Crystals of space group P3m1, calculated minimum direct gap and volume per atom

The table lists 9 crystals of space group P3m1 with their minimum direct gap and volume per atom, calculated with SCAN in VASP. Values of mean atomic mass follow directly from the chemical formula.

<table>
<tr><th>crystal</th><th>minimum direct gap (eV)</th><th>mean atomic mass (u)</th><th>volume per atom (Å³)</th></tr>
<tr><td>InAlN2</td><td>1.334</td><td>42.45</td><td>12.87</td></tr>
<tr><td>GaAlSb2</td><td>0.251</td><td>85.06</td><td>29.02</td></tr>
<tr><td>Cd4SeS3</td><td>1.181</td><td>78.10</td><td>26.04</td></tr>
<tr><td>GaAlP2</td><td>1.987</td><td>39.66</td><td>20.33</td></tr>
<tr><td>GaAlAs2</td><td>1.008</td><td>61.64</td><td>22.78</td></tr>
<tr><td>Pb2SbI</td><td>0.540</td><td>165.76</td><td>40.10</td></tr>
<tr><td>AlInSbAs</td><td>0.205</td><td>84.62</td><td>28.68</td></tr>
<tr><td>GaIn3N4</td><td>0.207</td><td>58.78</td><td>14.51</td></tr>
<tr><td>La2YScO6</td><td>4.102</td><td>50.77</td><td>14.34</td></tr>
</table>

- The largest volume per atom in the table is found for Pb2SbI (40.10 Å³), the smallest for InAlN2 (12.87 Å³).
- As a rule, the mean atomic mass rises with the volume per atom in this table.
- Against the tendency, the mean atomic mass of GaAlP2 is lower than that of La2YScO6 (39.66 u against 50.77 u), although GaAlP2 has the larger volume per atom (20.33 Å³ against 14.34 Å³).
- Split by whether they contain antimony, the crystals give mean volumes per atom of 32.60 Å³ (3 crystals) and 18.48 Å³ (the rest).